Crystals of space group R-3m that contain nitrogen: transverse speed of sound, Poisson's ratio and elastic constant C12

Calculations with MACE-MPA-0+D3(BJ) in MACE provide the transverse speed of sound, Poisson's ratio and elastic constant C12 of the 12 crystals of space group R-3m that contain nitrogen shown in the table below. The mean atomic mass given in the table is not a result of the calculations but follows directly from the formula.

| crystal | transverse speed of sound (km/s) | Poisson's ratio | C12 (GPa) | mean atomic mass (u) |
|---|---|---|---|---|
| NaN3 | 3.0 | 0.30 | 13.7 | 16.3 |
| Sc4AlN5 | 6.1 | 0.21 | 125.2 | 27.7 |
| HfSi5N8 | 6.2 | 0.20 | 139.0 | 30.8 |
| YAl2CNO | 5.1 | 0.23 | 111.4 | 30.8 |
| MgGeN2 | 4.9 | 0.23 | 135.9 | 31.2 |
| Y2Sc2AlN5 | 5.0 | 0.22 | 111.0 | 36.5 |
| Y2AlGa2N5 | 3.7 | 0.31 | 140.2 | 41.4 |
| Zr5SiN8 | 3.4 | 0.35 | 152.9 | 42.6 |
| YSc2In2N5 | 4.1 | 0.25 | 117.8 | 47.8 |
| Y2AlIn2N5 | 3.6 | 0.29 | 138.0 | 50.4 |
| Hf5SiN8 | 3.0 | 0.32 | 180.4 | 73.8 |
| TaAgN2 | 2.6 | 0.33 | 122.8 | 79.2 |

A higher transverse speed of sound is, for the most part, accompanied by a lower Poisson's ratio. One departure concerns Zr5SiN8 and NaN3. With a transverse speed of sound of 3.4 km/s, Zr5SiN8 exceeds NaN3 (3.0 km/s), while its Poisson's ratio, at 0.35, is higher than that of NaN3, at 0.30.